# Crystals of space group P-3m1: calculated elastic constant C11, maximum zone-centre phonon frequency without LO shift and c-axis product of resistivity and mean free path

Using PBEsol calculations run in the unnamed plane-wave code, the elastic constant C11, maximum zone-centre phonon frequency without LO shift and c-axis product of resistivity and mean free path were determined for 14 crystals of space group P-3m1. The results are shown below.

| crystal | C11 (GPa) | max. phonon at Γ, no LO shift (cm⁻¹) | c-axis product of resistivity and mean free path (×10⁻¹⁶ Ω m²) |
|---|---|---|---|
| InAg2Au | 118 | 168.5 | 11.6 |
| Ga3Ag2 | 84 | 170.7 | 8.2 |
| Y3Sb2S | 125 | 250.4 | 48.3 |
| AlCo2Ge2 | 240 | 359.1 | 21.4 |
| Zr2TaC2N | 521 | 643.5 | 13.7 |
| HfTaC2 | 505 | 644.5 | 13.4 |
| Hf2TaC2N | 546 | 654.4 | 16.7 |
| HfNb2CN2 | 517 | 656.3 | 8.4 |
| HfMo2C3 | 552 | 666.9 | 11.0 |
| Ti2TaC2N | 582 | 671.2 | 9.1 |
| HfTi2C2N | 529 | 671.6 | 14.8 |
| HfV2C3 | 552 | 678.6 | 16.2 |
| Ta2VC3 | 612 | 679.0 | 9.0 |
| TaMo2C2N | 587 | 694.5 | 15.4 |

Of the crystals listed, Y3Sb2S has the largest c-axis product of resistivity and mean free path (48.3 ×10⁻¹⁶ Ω m²), while the smallest c-axis product of resistivity and mean free path belongs to Ga3Ag2 (8.2 ×10⁻¹⁶ Ω m²). Comparing the c-axis product of resistivity and mean free path with the elastic constant C11 across the table reveals no clear trend.

These calculations do not settle whether every crystal listed can be made, and some of them have so far existed only on paper.